## Crystals that contain cobalt: degree of spin polarisation near the Fermi level, density of states near the Fermi level and net spin moment per atom

The table below gives the degree of spin polarisation near the Fermi level, density of states near the Fermi level and net spin moment per atom of 10 crystals that contain cobalt. I calculated all values with PW91 in FLEUR MaX-R8.1. The geometry of each crystal comes from a prior relaxation with PBEsol.

```
crystal     structure  degree of spin polarisation (%)  DOS within 0.2 eV of the Fermi level (states/eV per atom)  net moment per atom (μB)
CoNiCu           Imm2                             73.1                                                      1.170                      0.74
Co2NiCu          Cmmm                             71.2                                                      1.122                      0.95
CoAg             Cmmm                             69.0                                                      0.974                      0.83
CoCu             Cmmm                             64.3                                                      0.901                      0.79
CoOs        CsCl type                             63.3                                                      1.613                      0.71
Fe2CoNi4Pd       Pmmm                             51.4                                                      0.620                      1.28
Co3Cu4Pt         P3m1                             45.5                                                      0.606                      0.60
InCo        CsCl type                             28.3                                                      0.629                      0.21
CoRu             Cmmm                             16.0                                                      1.538                      1.09
Co4NiRu3         Amm2                              3.4                                                      1.176                      0.70
```

The density of states near the Fermi level ranges from 0.606 states/eV per atom for Co3Cu4Pt to 1.613 states/eV per atom for CoOs. I find no clear connection between the density of states near the Fermi level and the net spin moment per atom of these crystals. The density of states near the Fermi level does not separate Fe2CoNi4Pd and InCo (0.620 states/eV per atom against 0.629 states/eV per atom), but the net spin moment per atom does, at 1.28 μB and 0.21 μB.